**Maximum zone-centre phonon frequency without LO shift and formation energy for crystals of space group P3m1 that contain selenium**

For 11 crystals of space group P3m1 that contain selenium, UPET calculations at the PET-OMAD-S level give the maximum zone-centre phonon frequency without LO shift and formation energy shown below. Mean atomic masses are fixed by the formulas and need no calculation.

| crystal | max. phonon at Γ, no LO shift (cm⁻¹) | mean atomic mass (u) | formation energy (eV/atom) |
|---|---|---|---|
| NaBSe2 | 738 | 48 | −0.13 |
| Cu4SeS3 | 332 | 54 | −0.19 |
| Mg3Sn3SeS5 | 323 | 56 | −0.91 |
| BeCd2SeS2 | 588 | 63 | −0.62 |
| Zn2Cd2SeS3 | 330 | 66 | −0.66 |
| Zn6Te2SeS3 | 320 | 69 | −0.60 |
| ZnCdSe2 | 208 | 84 | −0.59 |
| BeCd3TeSe3 | 492 | 89 | −0.51 |
| Cd5PbSe6 | 195 | 104 | −0.51 |
| Cd3HgSe4 | 191 | 107 | −0.47 |
| Cd4Pb2Te3Se3 | 181 | 124 | −0.35 |

The formation energy is highest for NaBSe2, at −0.13 eV/atom, and lowest for Mg3Sn3SeS5, at −0.91 eV/atom. Sorting by mean atomic mass leaves the formation energy without a clear pattern.